The following table collects calculated elastic constant C33, Young's modulus and mean nearest-neighbour distance for 10 crystals of two elements. We obtain them with PBE+D3(BJ) in VASP.

```
crystal  structure  C33 (GPa)  Young's modulus (GPa)  mean nearest-neighbour distance (Å)
Sb2S3         R-3m         41                   62.8                               2.7049
WS2      CdI2 type         52                   99.9                               2.4203
SbI3         P-31m         17                   16.2                               3.0320
HfO2        P6_3mc         31                  130.4                               2.0978
CdCl2         R-3m         23                   26.7                               2.6549
HfSe2       P6_3mc         43                   54.7                               2.6664
As3P          R-3m         60                  103.5                               2.4150
CdI2          R-3m         22                   23.9                               3.0007
GeO2      P4_2/mnm        509                  317.0                               1.8952
CdBr2         R-3m         23                   24.3                               2.7981
```

The lowest elastic constant C33 belongs to SbI3 (17 GPa), the highest elastic constant C33 to GeO2 (509 GPa). Crystals with a higher elastic constant C33 mostly have a higher Young's modulus as well. The tendency does not hold for WS2 and HfO2. Although WS2 has a higher elastic constant C33 (52 GPa against 31 GPa), its Young's modulus is lower than that of HfO2 (99.9 GPa against 130.4 GPa).